This data set lists the band gap, effective hole mass and effective electron mass of 11 crystals that contain scandium. All values were calculated with PBEsol in SIESTA 5.4.2. Geometry relaxation was done separately with r2SCAN, and the resulting structures were used as they stood.

| crystal | band gap (eV) | hole mass (mₑ) | electron mass (mₑ) |
|---|---|---|---|
| MgScGaO4 (R3m) | 3.21 | 1.5 | 0.41 |
| Sc2NbSbO8 (Cm) | 3.01 | 6.6 | 0.98 |
| ScNbSi2O8 (I-4m2) | 2.79 | 2.2 | 1.83 |
| ScAlGa2O6 (P-6m2) | 2.57 | 0.7 | 0.28 |
| ScInN2 (I4_1/amd) | 1.47 | 0.5 | 0.19 |
| ScAlO3 (cubic perovskite) | 1.46 | 0.6 | 0.58 |
| Sc2In2BN5 (R3m) | 0.82 | 0.7 | 0.34 |
| La2ScAlSe6 (Fm-3m) | 0.79 | 0.4 | 0.49 |
| ScIn3C3 (P6_3/mmc) | 0.49 | 0.2 | 0.10 |
| Y2ScInN4 (P4mm) | 0.34 | 0.4 | 0.21 |
| ScGa3C3 (P6_3/mmc) | 0.30 | 0.3 | 0.51 |

The values of band gap span from 0.30 eV (ScGa3C3) up to 3.21 eV (MgScGaO4). On the whole, effective hole mass and band gap rise together: where the effective hole mass is larger, the band gap tends to be larger as well. The trend does not hold for Sc2In2BN5 and ScInN2. Although Sc2In2BN5 has the larger effective hole mass of the two (0.7 mₑ versus 0.5 mₑ), its band gap of 0.82 eV is smaller than that of ScInN2 (1.47 eV). Splitting the table, the 5 crystals that contain oxygen average 2.61 eV in band gap, and the remainder 0.70 eV.

Users should expect the PBEsol band gaps to be smaller, as a rule, than measured values.